A comparison of substitution energy and change in volume per atom across point defects in crystals that contain carbon

The table below lists the substitution energy and change in volume per atom of 11 point defects in crystals that contain carbon, all calculated with PBE in VASP.

```
crystal    crystal structure                                                                 defect  substitution energy (eV)  change in volume (%)
Nb2GaC              P6_3/mmc                                              B-doped, cell of 32 atoms                      0.26                 0.499
TiTa2C3                 C2/m  O-doped, −0.75% biaxial strain in the (11-20) plane, cell of 24 atoms                     −1.91                 0.293
C                    diamond                                             Si-doped, cell of 54 atoms                      4.26                 3.033
TaC                  WC type                                             Se-doped, cell of 36 atoms                      0.21                 3.184
V2CN                  P4/mmm                                              B-doped, cell of 32 atoms                      0.12                 0.494
TiSiC2                  P3m1                                              N-doped, cell of 48 atoms                     −2.66                −0.405
Ti2CN                 P4/mmm                                             Zr-doped, cell of 32 atoms                      0.63                 1.983
SiGe2C3                   Cm                                             Sb-doped, cell of 36 atoms                      2.04                 1.862
Si4GeSnC4               P3m1                                              B-doped, cell of 30 atoms                     −0.21                 1.569
Nb2C               CdI2 type                                              P-doped, cell of 27 atoms                      1.03                 2.765
V2AlC               P6_3/mmc                                             Nb-doped, cell of 32 atoms                      0.24                 1.534
```

The highest substitution energy in the table belongs to Si-doped C (4.26 eV), and the lowest to N-doped TiSiC2 (−2.66 eV). Crystals with a higher substitution energy tend to have a larger change in volume per atom as well. Among the departures from this tendency is Sb-doped SiGe2C3. Its substitution energy of 2.04 eV exceeds the 0.21 eV of Se-doped TaC, whereas its change in volume per atom (1.862 %) is smaller than the 3.184 % found for Se-doped TaC. Each defect is treated as neutral, and its energy is defined relative to the pure elements, with which atoms are exchanged.